Point defects in crystals that contain silicon: computed maximum shift of a host atom, gap between filled and empty levels and outward shift of the neighbours

For 10 point defects in crystals that contain silicon, the maximum shift of a host atom, gap between filled and empty levels and outward shift of the neighbours given here come from PBEsol calculations run in the unnamed plane-wave code.

```json
[
  {"crystal": "SiC", "crystal structure": "R3m", "defect": "C vacancy (site 5 of 5), cell of 69 atoms", "max. shift of a host atom (Å)": 0.05, "gap between filled and empty levels (eV)": 0.00, "mean outward shift of neighbours (Å)": -0.03},
  {"crystal": "NiRuSiGe", "crystal structure": "P2_1", "defect": "Si-on-Ge antisite, cell of 32 atoms", "max. shift of a host atom (Å)": 0.07, "gap between filled and empty levels (eV)": 0.00, "mean outward shift of neighbours (Å)": -0.03},
  {"crystal": "CrSi2", "crystal structure": "P6_422", "defect": "Cr vacancy, cell of 26 atoms", "max. shift of a host atom (Å)": 0.08, "gap between filled and empty levels (eV)": 0.02, "mean outward shift of neighbours (Å)": -0.03},
  {"crystal": "Si3GeO8", "crystal structure": "C2", "defect": "Ge-on-Si antisite (site 1 of 2), cell of 24 atoms", "max. shift of a host atom (Å)": 0.16, "gap between filled and empty levels (eV)": 4.41, "mean outward shift of neighbours (Å)": 0.12},
  {"crystal": "SiSn", "crystal structure": "zinc blende", "defect": "Si-on-Sn antisite, cell of 32 atoms", "max. shift of a host atom (Å)": 0.19, "gap between filled and empty levels (eV)": 0.38, "mean outward shift of neighbours (Å)": -0.19},
  {"crystal": "YScSi2O7", "crystal structure": "C2", "defect": "O vacancy (site 2 of 4), cell of 32 atoms", "max. shift of a host atom (Å)": 0.20, "gap between filled and empty levels (eV)": 2.88, "mean outward shift of neighbours (Å)": -0.20},
  {"crystal": "Si2Ge3SnN8", "crystal structure": "R3m", "defect": "Sn-on-Si antisite (4-fold site), cell of 28 atoms", "max. shift of a host atom (Å)": 0.21, "gap between filled and empty levels (eV)": 2.33, "mean outward shift of neighbours (Å)": 0.17},
  {"crystal": "Si4GeSnC4", "crystal structure": "I-4", "defect": "Si-on-Sn antisite, cell of 40 atoms", "max. shift of a host atom (Å)": 0.22, "gap between filled and empty levels (eV)": 0.91, "mean outward shift of neighbours (Å)": -0.22},
  {"crystal": "TiSi2O6", "crystal structure": "C222", "defect": "Si vacancy, cell of 35 atoms", "max. shift of a host atom (Å)": 1.21, "gap between filled and empty levels (eV)": 2.66, "mean outward shift of neighbours (Å)": -0.30},
  {"crystal": "Si2Ge", "crystal structure": "C2/m", "defect": "Si vacancy (site 3 of 4), cell of 71 atoms", "max. shift of a host atom (Å)": 2.13, "gap between filled and empty levels (eV)": 0.00, "mean outward shift of neighbours (Å)": -0.54}
]
```

As a rule, though not strictly, the outward shift of the neighbours falls as the maximum shift of a host atom rises in this table. The Sn-on-Si antisite in Si2Ge3SnN8 and the C vacancy in SiC go against this tendency: the Sn-on-Si antisite in Si2Ge3SnN8 has the larger maximum shift of a host atom (0.21 Å against 0.05 Å), yet its outward shift of the neighbours is larger (0.17 Å against -0.03 Å). Among these crystals, the largest outward shift of the neighbours belongs to the Sn-on-Si antisite in Si2Ge3SnN8 and the smallest outward shift of the neighbours to the Si vacancy in Si2Ge.